### Calculated values of band gap and ionisation energy for films with (110) faces

Calculations with LDA in VASP were carried out for 11 films with (110) faces. The resulting band gap and ionisation energy are summarized in the table. The calculations were carried out on structures that had already been relaxed with HSE06.

```
crystal        crystal structure    film  band gap (eV)  ionisation energy (eV)
Mg3BN3(110)               P4/mmm   8.7 Å            0.6                    4.13
Sr2MgSb2(110)             Cmc2_1   9.2 Å            0.7                    3.35
CuBSe2(110)                I-42d   9.3 Å            1.2                    5.34
CdZnS2(110)                I-42d   7.9 Å            1.8                    6.23
Ba2Sn3O8(110)               C2/m  17.1 Å            2.0                    5.22
MgZnSe2(110)               I-42d   8.2 Å            2.2                    6.19
Ca2Ge3O8(110)               C2/m   5.1 Å            3.2                    7.24
ZnMoO4(110)                 P2/c   3.6 Å            3.2                    7.93
ZrO2(110)                 P2_1/c  10.9 Å            3.7                    6.24
HfO2(110)                 P2_1/c   7.2 Å            3.9                    6.41
MgF2(110)                 rutile  16.4 Å            5.8                    9.21
```

Values of the ionisation energy range from 3.35 eV for Sr2MgSb2(110) to 9.21 eV for MgF2(110). In most cases, the band gap is larger where the ionisation energy is higher. An exception to this tendency is provided by ZnMoO4(110) and HfO2(110): ZnMoO4(110) has the higher ionisation energy of the two (7.93 eV against 6.41 eV), yet its band gap (3.2 eV) is smaller than that of HfO2(110) (3.9 eV).